Calculated defect formation energy and outward shift of the neighbours of point defects in crystals that contain aluminium

The defect formation energy and outward shift of the neighbours of the 12 point defects in crystals that contain aluminium in the following table are calculated values, obtained with PET-OMat-S as implemented in UPET.

| crystal | crystal structure | defect | defect formation energy (eV) | mean outward shift of neighbours (Å) |
|---|---|---|---|---|
| Sc2Ta2Al3 | P6/mmm | Ta-on-Al antisite, cell of 28 atoms | 1.5 | -0.003 |
| AlGaSbP | Pmm2 | Sb-on-Ga antisite, cell of 32 atoms | 1.6 | 0.236 |
| TiTa2NbAl12 | Pmmm | Al vacancy (site 1 of 6), cell of 31 atoms | 2.1 | -0.033 |
| Al2GaAs3 | P3m1 | As-on-Al antisite (site 2 of 2), cell of 24 atoms | 2.1 | 0.122 |
| Nb2AlC | P6_3/mmc | C vacancy, cell of 31 atoms | 2.4 | -0.005 |
| Ga3AlAs4 | Amm2 | As-on-Al antisite, cell of 32 atoms | 2.2 | 0.127 |
| Al3NiRu | I4mm | Ru-on-Ni antisite, cell of 25 atoms | -0.3 | 0.004 |
| AlGaIn2P4 | P3m1 | Al-on-P antisite (next to 1 Al and 3 In), cell of 32 atoms | 2.8 | 0.115 |
| Al | P6_3/mmc | Al vacancy (site 1 of 2), cell of 35 atoms | 0.5 | -0.028 |
| AlSb | I-4m2 | Sb-on-Al antisite, +1.6% biaxial strain in the (001) plane, cell of 54 atoms | 1.7 | 0.238 |
| Al3CoNi2 | P-3m1 | Ni-on-Al antisite (next to 2 Co and 6 Ni), cell of 36 atoms | 1.0 | 0.026 |
| AlGa2As3 | Imm2 | As vacancy (next to 1 Al and 3 Ga), cell of 29 atoms | 3.2 | -0.162 |

Among the entries, the Sb-on-Al antisite in AlSb has the largest outward shift of the neighbours at 0.238 Å, while the As vacancy in AlGa2As3 has the smallest, at -0.162 Å. The values give no clear sign that the defect formation energy depends on the outward shift of the neighbours here. The energies listed are for neutral defects, where atoms are exchanged with the pure elements.